## Calculated electronic permittivity, maximum zone-centre phonon frequency without LO shift and static permittivity of crystals that contain lithium

Listed: electronic permittivity, maximum zone-centre phonon frequency without LO shift and static permittivity of 14 crystals that contain lithium, computed with PBEsol in the unnamed code.

```
crystal       structure  electronic relative permittivity  max. phonon at Γ, no LO shift (cm⁻¹)  static relative permittivity
LiBF4              Cmcm                               1.8                                1091.0                           5.2
Li3PO4           Pmn2_1                               2.6                                1031.3                           5.6
LiSiBO4             I-4                               2.8                                 975.2                           6.2
LiGaMo2O8           P-1                               3.8                                 975.1                          10.6
LiLaO2         P6_3/mmc                               3.6                                 851.0                          14.4
LiAsO3              R-3                               3.6                                 712.9                          10.9
LiAgB2S4            I-4                               6.8                                 670.7                           8.9
LiSbO3              R-3                               3.7                                 630.1                          10.9
Li3BiS3             R3c                               6.4                                 435.1                          12.6
LiInS2           Pna2_1                               5.1                                 381.7                           8.0
LiGaSnS4            I-4                               5.6                                 371.1                           8.7
Li3BiTe3            R3c                               9.0                                 358.9                          14.4
LiYS2             I-42d                               4.5                                 329.1                           7.4
Li2Te      antifluorite                               5.1                                 305.2                           8.3
```

Of all entries, LiBF4 has the highest maximum zone-centre phonon frequency without LO shift (1091.0 cm⁻¹) and Li2Te the lowest (305.2 cm⁻¹). A higher maximum zone-centre phonon frequency without LO shift mostly goes with a lower electronic permittivity here.

The trend is not followed by LiAgB2S4 and LiYS2. The maximum zone-centre phonon frequency without LO shift of LiAgB2S4 is higher (670.7 cm⁻¹, against 329.1 cm⁻¹ for LiYS2), while the electronic permittivity of LiAgB2S4, at 6.8, is higher than the 4.5 of LiYS2. The 6 crystals that contain oxygen have a mean maximum zone-centre phonon frequency without LO shift of 862.6 cm⁻¹, the others a mean of 492.9 cm⁻¹.